Calculated mean nearest-neighbour distance and density of crystals of three elements

For 9 crystals of three elements, the table gives mean nearest-neighbour distance and density as calculated with OFR2 in VASP. The formula alone fixes the mean atomic mass, so it is not a result of the calculations.

```json
[
  {"crystal": "SnSiO4", "structure": "F-43m", "mean atomic mass (u)": 35, "mean nearest-neighbour distance (Å)": 1.664, "density (g/cm³)": 2.60},
  {"crystal": "TiAl5Cu", "structure": "P4/mmm", "mean atomic mass (u)": 35, "mean nearest-neighbour distance (Å)": 2.552, "density (g/cm³)": 3.76},
  {"crystal": "KNbO3", "structure": "Amm2", "mean atomic mass (u)": 36, "mean nearest-neighbour distance (Å)": 2.074, "density (g/cm³)": 4.64},
  {"crystal": "AlCo2Si2", "structure": "P-3m1", "mean atomic mass (u)": 40, "mean nearest-neighbour distance (Å)": 2.271, "density (g/cm³)": 5.56},
  {"crystal": "ZnCdO2", "structure": "P-6m2", "mean atomic mass (u)": 52, "mean nearest-neighbour distance (Å)": 2.130, "density (g/cm³)": 6.42},
  {"crystal": "In2SbAs", "structure": "P4/mmm", "mean atomic mass (u)": 107, "mean nearest-neighbour distance (Å)": 2.920, "density (g/cm³)": 7.05},
  {"crystal": "Nb2Al3Pt", "structure": "P6_3/mmc", "mean atomic mass (u)": 77, "mean nearest-neighbour distance (Å)": 2.614, "density (g/cm³)": 8.30},
  {"crystal": "In4Bi3Sb", "structure": "I4mm", "mean atomic mass (u)": 151, "mean nearest-neighbour distance (Å)": 3.030, "density (g/cm³)": 8.51},
  {"crystal": "MnInCo2", "structure": "Heusler", "mean atomic mass (u)": 72, "mean nearest-neighbour distance (Å)": 2.554, "density (g/cm³)": 9.31}
]
```

Crystals with a higher mean atomic mass mostly have a larger mean nearest-neighbour distance as well. ZnCdO2 and TiAl5Cu run against this: ZnCdO2 has the higher mean atomic mass (52 u against 35 u), yet its mean nearest-neighbour distance is smaller (2.130 Å against 2.552 Å).